# Table of mean nearest-neighbour distance and band gap for crystals that contain fluorine

The table below lists the mean nearest-neighbour distance and band gap of 13 crystals that contain fluorine, all calculated with PBEsol+D3 in GPAW.

```
crystal                    mean nearest-neighbour distance (Å)  band gap (eV)
MgF2 (rutile)                                            1.979          6.957
H4NF (P6_3mc)                                            1.148          6.284
KF (rock salt)                                           2.634          6.263
BaClF (P4/nmm)                                           2.799          5.201
RbClF2 (R-3m)                                            2.108          3.460
ZnF2 (rutile)                                            2.004          3.380
KClF2 (R-3m)                                             2.080          3.318
NaClF2 (R-3m)                                            1.963          2.816
SrHF (P4/nmm)                                            2.485          2.696
CaHF (P4/nmm)                                            2.325          2.464
CsPbF3 (cubic perovskite)                                2.586          2.433
MgHF (P4/nmm)                                            2.087          1.187
HgHF (P4/nmm)                                            2.226          0.000
```

In the band gap column the two ends are MgF2 and HgHF: MgF2 has the largest band gap with 6.957 eV, and HgHF the smallest band gap with 0.000 eV. Knowing the band gap of a crystal in this table tells you little about its mean nearest-neighbour distance. In MgHF 1.187 eV, CaHF 2.464 eV, SrHF 2.696 eV a single element steps down its group while the rest stays the same. The band gap rises steadily along this series.